### Ionisation energy, electron affinity and minimum direct gap of films with (010) faces

For 9 films with (010) faces, the ionisation energy, electron affinity and minimum direct gap given here were calculated with HSE06@PBE, using GPAW 26.7.0. All structures used here were previously relaxed with PBEsol.

| crystal | crystal structure | film | ionisation energy (eV) | electron affinity (eV) | minimum direct gap (eV) |
|---|---|---|---|---|---|
| AlGa2InS6(010) | Cm | 7.4 Å | 6.1 | 4.346 | 1.7 |
| Al2GaAsP2(010) | – | 12 Å, As at the surface | 5.7 | 3.942 | 2.3 |
| BiF3(010) | Pnma | 7.2 Å | 9.4 | 3.528 | 6.0 |
| B4PN3(010) | Cm | 5.4 Å | 6.4 | 2.583 | 3.8 |
| CaC2(010) | C2/c | 6.1 Å | 5.8 | 2.559 | 3.2 |
| HfO2(010) | P2_12_12 | 5.1 Å | 5.2 | 1.601 | 3.5 |
| LiLa2TaO6(010) | P2_1/c | 11.5 Å | 6.7 | 1.537 | 5.3 |
| LaYO3(010) | – | 8 Å, La at the surface | 5.4 | 1.109 | 4.5 |
| K4NaCl5(010) | Immm | 6.2 Å | 7.2 | 1.094 | 6.1 |

Crystals with a larger electron affinity tend, on the whole, to have a smaller minimum direct gap. The tendency does not hold for BiF3(010) and HfO2(010). With an electron affinity of 3.528 eV, BiF3(010) exceeds HfO2(010) (1.601 eV) in this respect, but its minimum direct gap of 6.0 eV is larger than that of HfO2(010), which is 3.5 eV. The electron affinity ranges from 1.094 eV for K4NaCl5(010) to 4.346 eV for AlGa2InS6(010).